Here you will find 12 crystals that contain ruthenium, each with its volume per atom and longitudinal speed of sound as calculated in UPET at the PET-MAD-S 1.6 level.

| crystal | structure | volume per atom (Å³) | longitudinal speed of sound (km/s) |
|---|---|---|---|
| Ta3NbRu4 | I4/mmm | 15.8 | 4.4 |
| TiIr4RuW2 | Pmm2 | 14.7 | 4.8 |
| ZnIrRuSn | P4mm | 15.0 | 4.8 |
| NbAgRu2 | Heusler | 15.1 | 5.1 |
| PdRuSiGe | P2_1 | 13.9 | 5.5 |
| Al2PtRu | P4/mmm | 13.7 | 5.7 |
| Al6Cu2Ru | P-3m1 | 16.2 | 6.2 |
| Ru2SiGe | P-3m1 | 13.0 | 6.2 |
| Ru2SiGe | R-3m | 13.0 | 6.2 |
| Al6CuRu2 | C2/m | 13.8 | 6.4 |
| RuWO4 | P-42_1m | 10.9 | 6.5 |
| Ti4Ru2C3N3 | Pm | 10.0 | 7.9 |

Of all the crystals listed, Al6Cu2Ru comes out with the largest volume per atom (16.2 Å³), while Ti4Ru2C3N3 has the smallest (10.0 Å³). As a rule, the volume per atom goes down as the longitudinal speed of sound goes up, though not in every case. It does not hold for Al6Cu2Ru and TiIr4RuW2. Here the crystal with the higher longitudinal speed of sound, Al6Cu2Ru (6.2 km/s against 4.8 km/s), is also the one whose volume per atom is larger (16.2 Å³ against 14.7 Å³). Al6CuRu2 and Ru2SiGe (P-3m1) are a further exception. Al6CuRu2 has the higher longitudinal speed of sound (6.4 km/s against 6.2 km/s), yet its volume per atom is larger (13.8 Å³ against 13.0 Å³). Take Al6CuRu2 and RuWO4: their longitudinal speed of sound hardly differs (6.4 km/s versus 6.5 km/s), yet their volume per atom is 13.8 Å³ and 10.9 Å³.